Below are PBE values of elastic constant C12, formation energy, maximum zone-centre phonon frequency without LO shift and elastic constant C11 for 13 crystals that contain barium, all calculated with VASP.

| crystal | structure | C12 (GPa) | formation energy (eV/atom) | max. phonon at Γ, no LO shift (cm⁻¹) | C11 (GPa) |
|---|---|---|---|---|---|
| BaLiBi | P-6m2 | 15 | -0.7989 | 315.5 | 57 |
| BaCd3Te4 | Pm-3m | 21 | -0.4842 | 172.4 | 62 |
| BaIn2SbP | P6_3mc | 21 | -0.5055 | 222.2 | 66 |
| BaMg2P2 | P-3m1 | 28 | -0.9485 | 299.7 | 98 |
| Ba2PbO4 | I4/mmm | 35 | -1.9735 | 514.3 | 148 |
| BaNaGaF6 | P312 | 37 | -3.1166 | 495.8 | 74 |
| BaF2 | fluorite | 38 | -3.8683 | 236.4 | 88 |
| Ba2SrO3 | P-3m1 | 45 | -2.5438 | 392.4 | 125 |
| BaSnSO6 | F-43m | 60 | -1.1622 | 677.4 | 234 |
| Ba2YNbO6 | Fm-3m | 70 | -3.1395 | 775.2 | 265 |
| BaNaTiBiO6 | F-43m | 70 | -2.0505 | 721.8 | 257 |
| BaCaHf2O6 | P4/mmm | 83 | -3.3172 | 788.5 | 328 |
| BaCaSn2O6 | P4/mmm | 83 | -2.1478 | 757.4 | 264 |

The mean elastic constant C12 is 64 GPa among the 7 crystals that contain oxygen and 27 GPa among the rest. Across the table, a higher elastic constant C11 and a higher elastic constant C12 generally occur together. BaMg2P2 runs against this trend: its elastic constant C11 is higher than that of BaNaGaF6 (98 GPa against 74 GPa), yet its elastic constant C12 is lower (28 GPa against 37 GPa).